Results for crystals that contain sulfur: minimum direct gaps

Calculations with WC in FLEUR MaX-R8.1 gave the minimum direct gaps listed here for 9 crystals that contain sulfur. All structures had first been relaxed with PBEsol. The mean atomic mass came from the formula, not from the calculations.

```
crystal	structure	minimum direct gap (eV)	mean atomic mass (u)
Ca2SO	P4/mmm	2.2	32.1
Mg4TeS3	P3m1	1.2	40.1
TiSnS4	I-4	1.2	49.1
La2S3	P-3m1	2.1	74.8
BaHfS3	P3m1	1.7	82.4
ZnPbSeS	R3m	1.4	95.9
CaPb3Se2S2	R-3m	0.6	110.5
Pb2SeS	C2/m	0.2	131.4
Pb6Te3Se2S	C2/m	0.4	151.3
```

Ca2SO had the largest minimum direct gap, 2.2 eV, and Pb2SeS the smallest, 0.2 eV. Where the minimum direct gap was larger, the mean atomic mass was usually lower. BaHfS3 and Mg4TeS3 went against this. BaHfS3 had the larger minimum direct gap, 1.7 eV against 1.2 eV, but its mean atomic mass, 82.4 u, was higher than the 40.1 u of Mg4TeS3. The mean minimum direct gap was 0.7 eV for the 4 crystals that contain lead, against 1.7 eV for the rest. The calculations gave no answer on whether each of these crystals can be made. Some have been described only on paper.